Worked example: band gaps of crystals that contain gold

Consider the following 9 crystals that contain gold. Their band gaps were calculated using VASP at the PBE+D3 level, and the results are given in the table. All geometries were taken from earlier relaxations with PBE. The mean atomic mass column is obtained from the formula alone, not from the computed results.

| crystal | mean atomic mass (u) | band gap (eV) |
|---|---|---|
| Ag3AuAs4O12 (C2) | 50.61 | 1.10 |
| KNa2AuO2 (Pnnm) | 52.34 | 1.99 |
| AgAuAs2O6 (C2/c) | 55.07 | 1.71 |
| AgAu3As4O12 (C2) | 59.52 | 1.54 |
| AuAsO3 (C2/c) | 63.98 | 1.32 |
| Zn2Ga2Au (Ccc2) | 93.44 | 0.00 |
| MgAlAu2 (P6_3/mmc) | 111.31 | 0.00 |
| RbAgAu6S4 (Cm) | 125.28 | 0.97 |
| CuAu3Sn4 (P-3m1) | 141.16 | 0.00 |

Averaged over the 5 crystals that contain oxygen, the band gap comes to 1.53 eV, compared with 0.24 eV for the rest. Crystals with a higher mean atomic mass tend, on the whole, to have a smaller band gap. This does not hold for every pair. Although the mean atomic mass of AgAuAs2O6 (55.07 u) is higher than that of Ag3AuAs4O12 (50.61 u), the band gap of AgAuAs2O6 is larger: 1.71 eV against 1.10 eV. A further case runs against the trend. For RbAgAu6S4 the mean atomic mass is 125.28 u and for Zn2Ga2Au it is 93.44 u, so RbAgAu6S4 has the higher mean atomic mass. Even so, the band gap of RbAgAu6S4, 0.97 eV, is larger than the 0.00 eV of Zn2Ga2Au.